**Results for mean nearest-neighbour distance and surface energy of films that contain germanium**

Below, 10 films that contain germanium are listed together with their mean nearest-neighbour distance and surface energy, which were obtained from PET-OMat-S calculations in UPET 0.3.1.

```
crystal          crystal structure    film  mean nearest-neighbour distance (Å)  surface energy (J/m²)
GeSnC2(11-20)                  R3m   3.4 Å                                 1.75                   0.69
Si2Ge2SnC(100)                Imm2   5.4 Å                                 2.18                   0.64
NiRuSiGe(100)                 P2_1   9.3 Å                                 2.36                   1.76
Ni2Ge(001)                    Pnma  10.9 Å                                 2.38                   1.62
NiPtGe2(010)                Pmc2_1   6.0 Å                                 2.41                   1.44
NiPdSiGe(110)                 Pmm2   4.6 Å                                 2.44                   0.68
NiPd2IrGe2(001)              P-4m2  12.7 Å                                 2.50                   1.08
Ca2Pd2Ge(100)                 Fdd2   7.4 Å                                 2.68                   0.98
ZrGeTe4(110)                Cmc2_1   3.8 Å                                 2.70                   0.32
ZrGe(001)                rock salt  21.6 Å                                 2.71                   0.89
```

Of all entries, NiRuSiGe(100) has the highest surface energy, at 1.76 J/m², while ZrGeTe4(110) has the lowest, at 0.32 J/m². The values show no evident connection between the surface energy and the mean nearest-neighbour distance.